The 11 films with (100) faces in the table below were calculated with SevenNet-0 in SevenNet 0.13.0, and for each we give the mean nearest-neighbour distance and surface energy.

```
crystal        crystal structure    film  mean nearest-neighbour distance (Å)  surface energy (J/m²)
NiSi(100)                   Pnma   7.7 Å                                 2.31                   1.70
Al4CuRu(100)              P4/nmm   4.1 Å                                 2.44                   1.18
ZnGeO3(100)                 Pnma  10.1 Å                                 1.90                   0.70
WMo(100)                    Cmmm   6.3 Å                                 2.56                   4.22
In2O3(100)                  C2/m   5.8 Å                                 2.12                   0.65
ThSiO4(100)             I4_1/amd  10.7 Å                                 1.76                   0.76
IrO2(100)                 rutile   9.0 Å                                 1.95                   1.12
CaSc2CO2(100)             I4/mmm   3.9 Å                                 2.12                   0.72
SiGeO4(100)                 P2_1   4.4 Å                                 1.66                   0.44
MgSiO3(100)                 C2/m   6.3 Å                                 1.73                   0.12
SrCu2O3(100)                Pmmn   8.0 Å                                 2.01                   0.73
```

Of all the entries, WMo(100) reaches the largest mean nearest-neighbour distance (2.56 Å), while SiGeO4(100) has the smallest mean nearest-neighbour distance (1.66 Å). Crystals with a larger mean nearest-neighbour distance mostly show a higher surface energy too, although not every pair need follow this. In2O3(100) and ThSiO4(100) run against this pattern. In2O3(100) has the larger mean nearest-neighbour distance (2.12 Å vs. 1.76 Å), and still its surface energy, 0.65 J/m², is lower than the 0.76 J/m² found for ThSiO4(100).